This memo reports the elastic constant C11 and bulk modulus of 8 crystals of space group P-3m1. All values were calculated with PBEsol using Quantum ESPRESSO 7.5.

\begin{tabular}{lrr}
\hline
crystal & C11 (GPa) & bulk modulus (GPa) \\
\hline
Hf2TiN3 & 509.07 & 284.53 \\
RuMoN2 & 450.35 & 365.28 \\
Ti2CN4 & 218.76 & 184.54 \\
Sr2CaO3 & 180.46 & 99.98 \\
GaTlAg2O4 & 152.45 & 124.00 \\
BaCd2As2 & 99.86 & 52.32 \\
CdPb2Se3 & 89.63 & 60.17 \\
Sr2CaTe3 & 65.86 & 37.33 \\
\hline
\end{tabular}

At 365.28 GPa, the bulk modulus of RuMoN2 is the highest in this set. That of Sr2CaTe3, at 37.33 GPa, is the lowest. A tendency is apparent: where the bulk modulus is higher, the elastic constant C11 is usually higher as well. One exception is RuMoN2, compared with Hf2TiN3. Although the bulk modulus of RuMoN2 is higher (365.28 GPa against 284.53 GPa), its elastic constant C11 (450.35 GPa) is lower than that of Hf2TiN3 (509.07 GPa). The 3 crystals that contain nitrogen have a mean bulk modulus of 278.12 GPa, compared with 74.76 GPa for the remaining crystals.